Calculations with PBE in VASP give the gap between filled and empty levels and defect formation energy of 9 point defects in crystals that contain zinc, collected in the table.

\begin{tabular}{lrrrr}
\hline
crystal & crystal structure & defect & gap between filled and empty levels (eV) & defect formation energy (eV) \\
\hline
ZnCoO3 & R-3 & O interstitial, cell of 41 atoms & 0.00 & 2.0 \\
MgZn4O5 & R3m & O vacancy (site 4 of 5), cell of 29 atoms & 1.19 & 3.7 \\
ZnCd4TeSe4 & R3m & Se vacancy (site 3 of 4), cell of 29 atoms & 0.25 & 2.7 \\
MgZn2CdO4 & P3m1 & O vacancy (site 3 of 8), cell of 47 atoms & 0.00 & 3.8 \\
MgZnO2 & Cmmm & O vacancy (site 1 of 2), cell of 31 atoms & 1.94 & 4.8 \\
MgZnSeS & P3m1 & Mg interstitial, cell of 37 atoms & 0.03 & 1.1 \\
MgZn2Cd3O6 & P3m1 & O vacancy (site 3 of 6), cell of 35 atoms & 0.00 & 3.2 \\
Zn3Sn2PbP6 & P-4m2 & P interstitial, cell of 25 atoms & 0.00 & 1.2 \\
Li6ZnCl8 & Fm-3m & F interstitial, cell of 31 atoms & 0.68 & -0.3 \\
\hline
\end{tabular}

The highest defect formation energy belongs to the O vacancy in MgZnO2 (4.8 eV), the lowest to the F interstitial in Li6ZnCl8 (−0.3 eV). The data give no clear link between the gap between filled and empty levels and the defect formation energy. The 5 crystals that contain oxygen have a mean defect formation energy of 3.5 eV, the others one of 1.2 eV. Defect energies are referenced to the pure elements as reservoirs for exchanged atoms, and all defects are neutral.